The table gives maximum atomic spin moment and maximum gap near the Fermi level of 13 point defects in crystals that contain oxygen. These are calculated values, obtained with DD-RSH-CAM in the unnamed code. All geometries come from a prior relaxation with r2SCAN.

```
crystal	crystal structure	defect	max. spin moment of an atom (μB)	max. gap near the Fermi level (eV)
BaO2	I4/mmm	B-doped, cell of 24 atoms	0.081	3.32
Ta2O5	Pmmn	12.5% Sn	0.094	3.24
La2MgGeO6	R-3	In-doped, cell of 40 atoms	0.127	6.26
TiO2	I4_1/amd	La-doped, cell of 30 atoms	0.301	2.57
Na3InP2O8	C2/m	Na vacancy (6-fold site), cell of 41 atoms	0.310	6.17
Y3TaO7	Cmcm	Hf-doped, cell of 44 atoms	0.408	3.53
ScTaO4	P2/c	Hf-doped, cell of 24 atoms	0.448	5.26
CaGa2O4	spinel	Ga vacancy, cell of 27 atoms	0.609	1.84
TiZnO3	R-3	In-doped, cell of 40 atoms	0.704	3.68
ZrO2	P2_1/c	Cd-doped, cell of 24 atoms	0.770	3.31
LuVO4	I4_1/a	close pair of Se dopants, cell of 24 atoms	0.831	3.26
GeNi2O4	spinel	Li-doped, cell of 28 atoms	1.830	3.42
Ni2SiO4	spinel	Cr-doped, cell of 28 atoms	1.868	4.26
```

The maximum gap near the Fermi level of In-doped La2MgGeO6 is the largest in the set (6.26 eV). The maximum gap near the Fermi level of the Ga vacancy in CaGa2O4 is the smallest (1.84 eV). In this table the maximum gap near the Fermi level and the maximum atomic spin moment show no clear relation.